**Calculated substitution energy and change in volume per atom of point defects in crystals that contain copper**

This table holds calculated substitution energy and change in volume per atom for 12 point defects in crystals that contain copper. The method is PBEsol, and the program is the unnamed code.

| crystal | crystal structure | defect | substitution energy (eV) | change in volume (%) |
|---|---|---|---|---|
| Ti2FeCuO6 | R3 | Ga-doped, cell of 40 atoms | 4.4 | -0.29 |
| Cu2ZnSnSe4 | I-4 | Ir-doped, cell of 40 atoms | 2.4 | 0.70 |
| Cu2GeTeS2 | Imm2 | P-doped, cell of 30 atoms | 0.9 | -0.04 |
| TiAlCu2 | Heusler | Ag-doped, cell of 32 atoms | 0.6 | 1.45 |
| NiCuS2 | P3m1 | Pt-doped, cell of 36 atoms | 0.5 | 1.09 |
| Cu3PSe4 | Pmn2_1 | Pd-doped, cell of 32 atoms | 0.4 | 0.62 |
| CuPN2 | I-42d | F-doped, cell of 32 atoms | 0.4 | 2.82 |
| CuSn | NiAs type | Ag-doped, cell of 32 atoms | 0.3 | 1.46 |
| In4CuAg3Te8 | P-4 | Cd-doped, cell of 32 atoms | 0.2 | -0.55 |
| CuAuSn2 | P3m1 | Zn-doped, cell of 36 atoms | 0.1 | 0.77 |
| SrCuO2 | P4/mmm | Te-doped, cell of 32 atoms | 0.0 | 3.02 |
| CuAg5Sn2 | Pm | Li-doped, cell of 32 atoms | -0.8 | -0.49 |

Substitution energy ranges from -0.8 eV for Li-doped CuAg5Sn2 to 4.4 eV for Ga-doped Ti2FeCuO6. No clear link between change in volume per atom and substitution energy appears here.

The defects are neutral. Their energies are for atoms exchanged with the pure elements.